The table lists the maximum atomic spin moment, formation energy and volume per atom of 15 crystals of space group Ima2, calculated with PBE+U in VASP.

| crystal | max. spin moment of an atom (μB) | formation energy (eV/atom) | volume per atom (Å³) |
|---|---|---|---|
| RbGd2Si4 | 7.00 | -0.19 | 25.5 |
| K2InNiF7 | 1.84 | -2.84 | 16.0 |
| RbVReO6 | 1.00 | -2.29 | 15.7 |
| Ba2Mn2O5 | 4.11 | -2.49 | 15.5 |
| Sr2CoSbO5 | 2.62 | -2.31 | 15.4 |
| Sr2ScCrO5 | 2.87 | -3.07 | 14.9 |
| Sr2ScFeO5 | 4.15 | -3.02 | 14.7 |
| ZnFeAg2F7 | 4.41 | -2.14 | 14.2 |
| Sr2MnGaO5 | 3.90 | -2.67 | 13.9 |
| MgFeAg2F7 | 4.42 | -2.48 | 13.8 |
| Sr2VAlO5 | 1.85 | -3.14 | 13.6 |
| Sr2AlNiO5 | 1.60 | -2.68 | 13.4 |
| NbMn2SbO7 | 4.61 | -2.27 | 13.1 |
| Ca2InNiO5 | 1.49 | -2.27 | 13.1 |
| Mg2GaFeO5 | 4.23 | -2.38 | 10.8 |

Of all entries, RbGd2Si4 has the largest volume per atom (25.5 Å³) and Mg2GaFeO5 the smallest volume per atom (10.8 Å³). The maximum atomic spin moment does not follow the volume per atom in any clear way here. The volume per atom hardly separates RbVReO6 (15.7 Å³) from Ba2Mn2O5 (15.5 Å³). Their maximum atomic spin moments, 1.00 μB and 4.11 μB, are clearly apart.